**Results on formation energy, volume per atom and density for crystals of space group Pm**

The table below lists the formation energy, volume per atom and density of 15 crystals of space group Pm, as calculated with PBEsol in GPAW. The column for mean atomic mass requires no calculation, since it is determined by the formula.

| crystal | formation energy (eV/atom) | volume per atom (Å³) | density (g/cm³) | mean atomic mass (u) |
|---|---|---|---|---|
| Si4SnC3 | 0.5273 | 13.4 | 4.127 | 33.4 |
| Si5Ge4Pb3C4 | 0.4534 | 17.4 | 6.553 | 68.8 |
| Si5GeSnC5 | 0.2464 | 12.5 | 4.351 | 32.7 |
| Ni3Cu2AuSn2 | −0.1064 | 13.9 | 11.025 | 92.2 |
| TiNi2PdGe4 | −0.3330 | 14.8 | 7.868 | 70.3 |
| ZrTaNbMo3C6 | −0.3415 | 10.8 | 9.288 | 60.4 |
| Zr4GeBi7 | −0.3807 | 24.9 | 10.559 | 158.4 |
| Pd2Ru2Si3Ge | −0.5840 | 14.2 | 8.359 | 71.5 |
| TiPtSiGe | −0.5893 | 15.7 | 9.085 | 85.9 |
| Ni2PdRuSi4 | −0.6202 | 13.0 | 7.007 | 54.7 |
| Hf3NiSi4 | −0.6296 | 15.9 | 9.233 | 88.3 |
| TiPtIr2Si4 | −0.6671 | 14.8 | 10.373 | 92.5 |
| HfTi2MoSi4 | −0.6922 | 14.9 | 6.718 | 60.3 |
| Cs4Hg2Te3S | −0.7856 | 44.0 | 5.084 | 134.8 |
| CaHfTiPbO6 | −2.8411 | 13.1 | 7.200 | 57.0 |

Where the density is higher, the mean atomic mass is usually higher too. The comparison of ZrTaNbMo3C6 with Cs4Hg2Te3S runs against this tendency. Although the density of ZrTaNbMo3C6 is higher, at 9.288 g/cm³ compared with 5.084 g/cm³, its mean atomic mass of 60.4 u is lower than the 134.8 u of Cs4Hg2Te3S.

The lower density of Cs4Hg2Te3S relative to ZrTaNbMo3C6, despite its heavier atoms, is explained by its volume per atom of 44.0 Å³, compared with 10.8 Å³ for ZrTaNbMo3C6. Zr4GeBi7 and TiPtIr2Si4 show that a similar density need not imply a similar mean atomic mass: their densities are 10.559 g/cm³ and 10.373 g/cm³, their mean atomic masses 158.4 u and 92.5 u.